**Crystals of space group P-6m2 that contain carbon and their calculated electron–phonon coupling constant and lattice parameter a**

The table below lists the electron–phonon coupling constant and lattice parameter a of 17 crystals of space group P-6m2 that contain carbon, all of which were calculated with PBEsol in the unnamed code.

| crystal | electron–phonon coupling λ | a (Å) |
|---|---|---|
| WMoC2 | 0.162 | 2.895 |
| TaW2C3 | 0.375 | 2.934 |
| Ta2W3C5 | 0.455 | 2.942 |
| TiTa2CN2 | 0.647 | 2.946 |
| Mo2SiC | 0.330 | 2.954 |
| NbRuMoC | 0.729 | 3.003 |
| Nb2CN | 0.654 | 3.019 |
| TiTaAlC | 0.195 | 3.043 |
| TaAlMoC | 0.337 | 3.047 |
| ZrMoC2 | 0.312 | 3.098 |
| HfTaAlC | 0.269 | 3.137 |
| NbMoSiC | 0.831 | 3.155 |
| ZrTaAlC | 0.413 | 3.159 |
| Zr5C2N3 | 0.811 | 3.161 |
| ZrHfC2 | 0.222 | 3.329 |
| V2CN | 0.453 | 3.391 |
| Ti2CN | 0.465 | 3.522 |

The largest electron–phonon coupling constant in the table belongs to NbMoSiC (0.831), and the smallest to WMoC2 (0.162). The electron–phonon coupling constant and the lattice parameter a do not appear to be connected in any clear way for these crystals. Taking the mean electron–phonon coupling constant separately, we obtain 0.738 for the 3 crystals that contain niobium and 0.389 for all others.